The table lists electron affinity, minimum direct gap and ionisation energy for 10 films with (001) faces, calculated with LDA in Quantum ESPRESSO. The crystal structures were relaxed beforehand with PBEsol.

| crystal | crystal structure | film | electron affinity (eV) | minimum direct gap (eV) | ionisation energy (eV) |
|---|---|---|---|---|---|
| Rb2CaH4(001) | I4/mmm | 21.9 Å | 1.383 | 2.825 | 4.208 |
| Sn2PbTe3(001) | – | 10 Å, Sn at the surface | 4.251 | 0.297 | 4.548 |
| CsSbO2(001) | C2/c | 4.7 Å | 2.229 | 2.554 | 4.658 |
| Hf2Sn3O10(001) | – | 8 Å, Hf at the surface | 3.789 | 1.632 | 5.410 |
| AgCl(001) | – | 11 Å, Ag at the surface | 4.902 | 2.068 | 5.720 |
| PtI2(001) | P2_1/c | 13.4 Å | 5.391 | 0.686 | 5.976 |
| MgSiO3(001) | C2/c | 4.9 Å | 2.747 | 3.376 | 6.094 |
| TiO2(001) | I4_1/amd | 7.2 Å | 5.051 | 1.884 | 6.582 |
| Ba2BrCl3(001) | – | 9 Å, Br at the surface | 2.117 | 4.949 | 7.045 |
| NbNO(001) | P2_1/c | 7.6 Å | 5.559 | 1.619 | 7.162 |

The table shows a tendency toward a smaller electron affinity in crystals with a larger minimum direct gap. AgCl(001) and Hf2Sn3O10(001) depart from this. The minimum direct gap of AgCl(001) is larger (2.068 eV against 1.632 eV), but its electron affinity is larger (4.902 eV against 3.789 eV). A further exception is TiO2(001). Its minimum direct gap of 1.884 eV is larger than that of Sn2PbTe3(001) (0.297 eV), but its electron affinity of 5.051 eV is larger than the 4.251 eV of Sn2PbTe3(001). Of the crystals listed, Ba2BrCl3(001) has the largest minimum direct gap and Sn2PbTe3(001) the smallest. For Hf2Sn3O10(001) and NbNO(001), minimum direct gap is almost the same (1.632 eV, 1.619 eV), while electron affinity is clearly not (3.789 eV, 5.559 eV).